## Calculated densities of states at the Fermi level for crystals that contain silicon

For 13 crystals that contain silicon, densities of states at the Fermi level were calculated with LDA using FLEUR MaX-R8.1. The results are listed below. Geometries come from an earlier relaxation with PBEsol. The mean atomic mass column is derived from the formula and was not calculated.

\begin{tabular}{lrr}
\hline
crystal & DOS at the Fermi level (states/eV per atom) & mean atomic mass (u) \\
\hline
NiSi (rock salt) & 0.59 & 43.4 \\
NiIrSi (P6\_3/mmc) & 0.56 & 93.0 \\
NiPtSi (P6\_3/mmc) & 0.55 & 94.0 \\
NiPdSi (P6\_3/mmc) & 0.53 & 64.4 \\
NiSi (P6\_3/mmc) & 0.49 & 43.4 \\
TaSi2 (Cmcm) & 0.44 & 79.0 \\
BaSi (Cmcm) & 0.37 & 82.7 \\
YCd2Si2 (P-3m1) & 0.35 & 74.0 \\
YAl2Si2 (P-3m1) & 0.32 & 39.8 \\
NiSi2 (fluorite) & 0.29 & 38.3 \\
TaSi2 (I4/mmm) & 0.28 & 79.0 \\
TaWSi3Ge (P4mm) & 0.23 & 86.9 \\
WMoSi3Ge (P4mm) & 0.11 & 72.8 \\
\hline
\end{tabular}

The data show no consistent pattern between mean atomic mass and density of states at the Fermi level. Averaged over the 6 crystals that contain nickel, density of states at the Fermi level is 0.50 states/eV per atom. Over the other crystals it is 0.30 states/eV per atom.

Values of density of states at the Fermi level range from 0.11 states/eV per atom for WMoSi3Ge to 0.59 states/eV per atom for NiSi (rock salt). With almost equal mean atomic mass (74.0 u, 72.8 u), YCd2Si2 and WMoSi3Ge still differ in density of states at the Fermi level, at 0.35 states/eV per atom and 0.11 states/eV per atom.